Below, 14 crystals that contain indium with their bulk modulus, minimum optical phonon frequency and shear modulus, each value calculated at the LDA level in CP2K.

```
crystal              bulk modulus (GPa)  min. optical phonon at Γ (cm⁻¹)  shear modulus (GPa)
InCl (Cmcm)                          28                             26.6                 10.4
In2IBr (Amm2)                        25                             14.3                 11.1
InBr (Cmcm)                          27                             24.6                 11.2
InS (P6_3/mmc)                       35                             21.5                 18.1
InBiSe3 (C2/m)                       41                             44.2                 19.4
GaIn3BiAs3 (Amm2)                    53                             21.5                 22.8
InCuSe2 (I-42d)                      68                             58.0                 24.4
GaIn2Sb3 (I-4m2)                     49                             38.7                 24.8
AlGaIn2Sb3As (Amm2)                  53                             34.4                 27.8
GaInS2 (P4/mmm)                      77                             64.8                 28.6
Al2InSb3 (I-4m2)                     53                             47.2                 28.6
YIn3 (Cu3Au type)                    71                             93.7                 32.4
InBP2 (P-4m2)                       105                             42.0                 50.1
Y2InN3 (P-3m1)                      183                             97.1                101.6
```

There is a positive tendency between minimum optical phonon frequency and bulk modulus. Where the minimum optical phonon frequency is higher, the bulk modulus is mostly higher too. The tendency breaks for InBiSe3 and GaIn3BiAs3. Although the minimum optical phonon frequency of InBiSe3 (44.2 cm⁻¹) is higher than that of GaIn3BiAs3 (21.5 cm⁻¹), the bulk modulus of InBiSe3 (41 GPa) is lower than that of GaIn3BiAs3 (53 GPa). Another case of this kind concerns InCuSe2 and InBP2. Of the two, InCuSe2 has the higher minimum optical phonon frequency, 58.0 cm⁻¹ as opposed to 42.0 cm⁻¹, whereas its bulk modulus is lower: 68 GPa against 105 GPa for InBP2. Of all entries, Y2InN3 has the highest minimum optical phonon frequency, at 97.1 cm⁻¹. In2IBr has the lowest, at 14.3 cm⁻¹.